Crystals that contain lithium: Debye temperature and minimum optical phonon frequency

Calculated values (PBEsol, GPAW) of the Debye temperature and minimum optical phonon frequency are listed for 7 crystals that contain lithium.

<table>
<tr><th>crystal</th><th>elastic Debye temperature (K)</th><th>min. optical phonon at Γ (cm⁻¹)</th></tr>
<tr><td>LiInSeS (I2_12_12_1)</td><td>220.7</td><td>70</td></tr>
<tr><td>LiFePt2 (P4/mmm)</td><td>294.2</td><td>101</td></tr>
<tr><td>Li6SeS2 (I4/mmm)</td><td>493.6</td><td>117</td></tr>
<tr><td>NaLiS2 (C2/m)</td><td>386.0</td><td>117</td></tr>
<tr><td>LiGa (Fd-3m)</td><td>351.7</td><td>173</td></tr>
<tr><td>Li2Se (antifluorite)</td><td>380.7</td><td>289</td></tr>
<tr><td>LiAlSi (half-Heusler)</td><td>662.5</td><td>349</td></tr>
</table>

The minimum optical phonon frequency tends to be higher where the Debye temperature is higher. This does not hold for Li6SeS2 and Li2Se. The Debye temperature of Li6SeS2, 493.6 K, exceeds the 380.7 K of Li2Se, but the minimum optical phonon frequency of Li6SeS2 is lower: 117 cm⁻¹ against 289 cm⁻¹. Debye temperature: maximum 662.5 K (LiAlSi), minimum 220.7 K (LiInSeS).